### Crystals that contain carbon and their calculated volume per atom, Poisson's ratio and bulk modulus

For 9 crystals that contain carbon, the volume per atom, Poisson's ratio and bulk modulus given below were calculated at the PET-MAD-S 1.6 level using UPET 0.3.1.

```
crystal,volume per atom (Å³),Poisson's ratio,bulk modulus (GPa)
Si4Ge3C (P-43m),18.0,0.2344,101.82
YTaC2 (R-3m),13.3,0.1996,188.46
NbWPC (Pmma),13.3,0.3378,220.54
TiNb2C3 (P-3m1),10.9,0.2229,240.14
Zr2Nb2CN3 (R-3m),11.7,0.2706,245.98
TaC (rock salt),11.1,0.2672,255.68
TaNb2W3C5 (Cm),11.4,0.2840,272.82
TiNb2CN2 (Imm2),10.6,0.2857,274.31
W2MoC3 (R32),10.5,0.2206,306.69
```

Comparing Poisson's ratio with bulk modulus across the table reveals no clear trend.